The lattice parameter a and density shown for these 11 crystals of the CsCl type come from r2SCAN+SOC calculations run in VASP. The column of mean atomic mass is taken from the formula of each crystal.

```json
[
  {"crystal": "PtRu", "a (Å)": 3.092, "mean atomic mass (u)": 148.1, "density (g/cm³)": 16.63},
  {"crystal": "AlIr", "a (Å)": 2.995, "mean atomic mass (u)": 109.6, "density (g/cm³)": 13.55},
  {"crystal": "GaRh", "a (Å)": 3.006, "mean atomic mass (u)": 86.3, "density (g/cm³)": 10.56},
  {"crystal": "RuGe", "a (Å)": 3.013, "mean atomic mass (u)": 86.8, "density (g/cm³)": 10.55},
  {"crystal": "PbTe", "a (Å)": 3.980, "mean atomic mass (u)": 167.4, "density (g/cm³)": 8.82},
  {"crystal": "RuSi", "a (Å)": 2.917, "mean atomic mass (u)": 64.6, "density (g/cm³)": 8.64},
  {"crystal": "AlRu", "a (Å)": 2.985, "mean atomic mass (u)": 64.0, "density (g/cm³)": 8.00},
  {"crystal": "YRh", "a (Å)": 3.419, "mean atomic mass (u)": 95.9, "density (g/cm³)": 7.97},
  {"crystal": "ScRu", "a (Å)": 3.202, "mean atomic mass (u)": 73.0, "density (g/cm³)": 7.39},
  {"crystal": "ScAg", "a (Å)": 3.417, "mean atomic mass (u)": 76.4, "density (g/cm³)": 6.36},
  {"crystal": "MgSc", "a (Å)": 3.598, "mean atomic mass (u)": 34.6, "density (g/cm³)": 2.47}
]
```

The density ranges from 2.47 g/cm³ for MgSc to 16.63 g/cm³ for PtRu. In most cases, a crystal with a higher density also has a higher mean atomic mass. AlRu has a higher density than ScAg (8.00 g/cm³ against 6.36 g/cm³). Its mean atomic mass, at 64.0 u, is nevertheless lower than the 76.4 u of ScAg. ScAg is less dense than AlRu although its atoms are heavier. The reason is the larger volume per atom, 19.945 Å³ against 13.292 Å³, since density is the mean atomic mass divided by the volume per atom. Averaged over the 3 crystals that contain scandium, the density is 5.41 g/cm³, against 10.59 g/cm³ for the rest.